**Point defects in crystals that contain hafnium and their density of states near the Fermi level, change in volume per atom and distance to the site's neighbours**

The table below lists density of states near the Fermi level, change in volume per atom and distance to the site's neighbours for 12 point defects in crystals that contain hafnium, all calculated at the r2SCAN level with the unnamed code.

| crystal | crystal structure | defect | DOS within 0.4 eV of the Fermi level (states/eV per atom) | change in volume (%) | mean distance to neighbours (Å) |
|---|---|---|---|---|---|
| Zr2HfTi3N6 | Cm | 8.33% S | 0.37 | 4.6 | 2.4278 |
| HfWO4 | Pc | F-doped, cell of 24 atoms | 0.33 | 1.0 | 2.2348 |
| HfNbAlC | P-6m2 | 8.33% Zr | 0.30 | 0.8 | 2.2915 |
| Sc3HfN4 | Pm-3m | C-doped, cell of 32 atoms | 0.13 | 0.7 | 2.2481 |
| HfNbCN | R3m | B-doped, cell of 28 atoms | 0.31 | 0.6 | 2.2554 |
| Hf3ZnN | Cmcm | C-doped, cell of 30 atoms | 0.54 | 0.6 | 2.2593 |
| Zr3HfIn6Au6 | I-42m | 16.7% Sn | 0.53 | 0.2 | 3.0913 |
| HfW2 | cubic Laves | Zr-doped, cell of 24 atoms | 0.41 | 0.2 | 3.1866 |
| HfWN2 | P-6m2 | C-doped, cell of 36 atoms | 0.12 | 0.2 | 2.2433 |
| HfTi3Si3Ge | Pm | Mo-doped, cell of 32 atoms | 0.39 | -0.4 | 2.6647 |
| Hf2CO | R-3m | Ti-doped, cell of 28 atoms | 0.27 | -1.0 | 2.2860 |
| YZrHf2 | Pmm2 | 6.25% W | 0.90 | -1.3 | 3.2105 |

- The largest distance to the site's neighbours in the table belongs to YZrHf2 with 6.25% W, at 3.2105 Å, and the smallest to F-doped HfWO4, at 2.2348 Å.
- Looking across the table, distance to the site's neighbours and density of states near the Fermi level tend to rise together, although the trend is not strict.
- For Zr2HfTi3N6 with 8.33% S and C-doped Hf3ZnN, things go the other way: Zr2HfTi3N6 with 8.33% S leads in distance to the site's neighbours with 2.4278 Å against 2.2593 Å, but its density of states near the Fermi level is lower, at 0.37 states/eV per atom compared with 0.54 states/eV per atom.
- Although C-doped Hf3ZnN and C-doped HfWN2 have nearly the same distance to the site's neighbours (2.2593 Å and 2.2433 Å), their densities of states near the Fermi level differ clearly, at 0.54 states/eV per atom and 0.12 states/eV per atom.